Using Quantum ESPRESSO with PBE, we computed the volume per atom, elastic constant C33 and refractive index of 9 crystals of three elements. The results are listed in the table. The column with the mean atomic mass was added from the formulas and was not an output of the calculations.

```json
[
  {"crystal": "HfSiC2 (P3m1)", "volume per atom (Å³)": 13.284, "mean atomic mass (u)": 58, "C33 (GPa)": 358.6, "long-wavelength refractive index": 3.39},
  {"crystal": "AlInP2 (R3m)", "volume per atom (Å³)": 23.482, "mean atomic mass (u)": 51, "C33 (GPa)": 138.3, "long-wavelength refractive index": 3.07},
  {"crystal": "ZrHfO4 (P-4m2)", "volume per atom (Å³)": 11.439, "mean atomic mass (u)": 56, "C33 (GPa)": 261.6, "long-wavelength refractive index": 2.28},
  {"crystal": "LaAlO3 (R-3c)", "volume per atom (Å³)": 11.188, "mean atomic mass (u)": 43, "C33 (GPa)": 381.0, "long-wavelength refractive index": 2.17},
  {"crystal": "Cs2IBr (P4/mmm)", "volume per atom (Å³)": 46.358, "mean atomic mass (u)": 118, "C33 (GPa)": 23.9, "long-wavelength refractive index": 1.75},
  {"crystal": "CsRbH2 (P4/mmm)", "volume per atom (Å³)": 30.688, "mean atomic mass (u)": 55, "C33 (GPa)": 22.0, "long-wavelength refractive index": 1.71},
  {"crystal": "RbKH2 (P4/mmm)", "volume per atom (Å³)": 25.492, "mean atomic mass (u)": 32, "C33 (GPa)": 26.7, "long-wavelength refractive index": 1.66},
  {"crystal": "AgHF2 (R-3m)", "volume per atom (Å³)": 14.979, "mean atomic mass (u)": 37, "C33 (GPa)": 57.4, "long-wavelength refractive index": 1.53},
  {"crystal": "SrCaF4 (P4/mmm)", "volume per atom (Å³)": 15.329, "mean atomic mass (u)": 34, "C33 (GPa)": 135.8, "long-wavelength refractive index": 1.50}
]
```

I found that a higher elastic constant C33 usually went together with a smaller volume per atom. AlInP2 and AgHF2 went against this. With 138.3 GPa, AlInP2 had a higher elastic constant C33 than AgHF2, which had 57.4 GPa. Even so, the volume per atom of AlInP2, 23.482 Å³, was larger than that of AgHF2, 14.979 Å³. The 3 crystals that contain hydrogen had a mean elastic constant C33 of 35.4 GPa, while the mean for the remaining crystals was 216.5 GPa. The highest elastic constant C33 in the table was found for LaAlO3, at 381.0 GPa, while the lowest elastic constant C33 was that of CsRbH2, at 22.0 GPa.